# Computed band gap and formation energy for crystals of space group Pmm2

For 10 crystals of space group Pmm2, the table lists band gap and formation energy. These are calculated values, obtained with rVV10 in VASP. The mean atomic masses come straight from the chemical formulae rather than from the calculations.

```
crystal    band gap (eV)  formation energy (eV/atom)  mean atomic mass (u)
GaB3P2N2            0.56                     -0.0951                  24.0
Ga2B2PN3            1.29                     -0.0437                  29.3
AlB3As2N2           0.21                     -0.0251                  29.7
GaB3As2N2           0.18                      0.1523                  35.0
Ti2TaNbN4           0.00                     -1.4148                  53.2
CrGaS2Br2           0.49                     -0.8492                  57.6
Ta2NbVN4            0.00                     -1.1576                  70.2
CdSn5Se6            0.00                     -0.4666                  98.3
Ru11Mo              0.00                     -0.0107                 100.6
CuIrWMo             0.00                     -0.0093                 133.9
```

Averaged over the 4 crystals that contain gallium, the band gap is 0.63 eV. For the others it is 0.03 eV. In most cases a larger band gap goes with a lower mean atomic mass, although there are exceptions. CrGaS2Br2 goes against this: its band gap is larger than that of GaB3As2N2 (0.49 eV against 0.18 eV), yet its mean atomic mass is higher (57.6 u against 35.0 u).